The table below lists the density and lattice parameter a of 8 crystals with the cubic perovskite structure, all of which were calculated with BLYP in VASP 6.6.1.

```
crystal  density (g/cm³)  a (Å)
CsSnI3             3.878   6.47
CsPbCl3            3.714   5.84
CsCaF3             3.850   4.63
BaZrO3             5.861   4.28
KTaO3              6.628   4.06
KNbO3              4.458   4.06
PbTiO3             7.790   4.01
SrVO3              5.207   3.90
```

- Of all the crystals in the table, CsSnI3 has the largest lattice parameter a at 6.47 Å, while SrVO3 has the smallest lattice parameter a at 3.90 Å.
- The lattice parameter a and the density appear to be inversely linked, since a larger lattice parameter a generally comes with a lower density in this set.
- One exception can be seen when comparing KTaO3 with SrVO3. Although KTaO3 has the larger lattice parameter a (4.06 Å against 3.90 Å), its density of 6.628 g/cm³ is higher than that of SrVO3, which is 5.207 g/cm³.
- If the table is split into the 5 crystals that contain oxygen and the others, the mean lattice parameter a is 4.06 Å for the first group and 5.65 Å for the second.

It is known that BLYP tends to overestimate volumes slightly, so the resulting densities are somewhat too low.